We calculated the band gap, volume per atom and formation energy of 13 crystals that contain strontium with PBE, using GPAW, and collect the results in the table below.

| crystal | structure | band gap (eV) | volume per atom (Å³) | formation energy (eV/atom) |
|---|---|---|---|---|
| Sr2AlCdBi4 | I-4m2 | 0.000 | 31.7 | -0.40 |
| SrCeCuO4 | I4mm | 0.000 | 13.4 | -2.28 |
| SrCaCd2 | Heusler | 0.000 | 31.1 | -0.33 |
| BaSrNb2O6 | Fm-3m | 0.000 | 13.7 | -2.84 |
| Sr2RuS2O2 | Imm2 | 0.000 | 18.5 | -1.53 |
| SrCoO2 | P4/mmm | 0.000 | 13.4 | -1.77 |
| SrHfCu2Sb4 | P4mm | 0.000 | 23.6 | -0.36 |
| Sr3ZrTi2O9 | P4/mmm | 1.790 | 13.0 | -3.15 |
| SrTiO3 | R3m | 2.125 | 12.3 | -3.12 |
| BaSr2Ti3O9 | P3m1 | 2.251 | 12.7 | -3.10 |
| SrTi2PbO6 | Pmm2 | 2.265 | 13.9 | -2.71 |
| SrCaZr2O6 | P4/mmm | 3.313 | 14.3 | -3.20 |
| BaSrCl4 | Pmmn | 5.328 | 31.2 | -2.58 |

The formation energy and the band gap are inversely correlated: where the formation energy is higher, the band gap is usually smaller. For BaSrCl4 and Sr3ZrTi2O9 the trend is reversed: BaSrCl4 has the higher formation energy of the two (-2.58 eV/atom against -3.15 eV/atom), while its band gap is larger (5.328 eV against 1.790 eV). Separating the 9 crystals that contain oxygen from the rest gives mean values of the formation energy of -2.63 eV/atom and -0.92 eV/atom, respectively.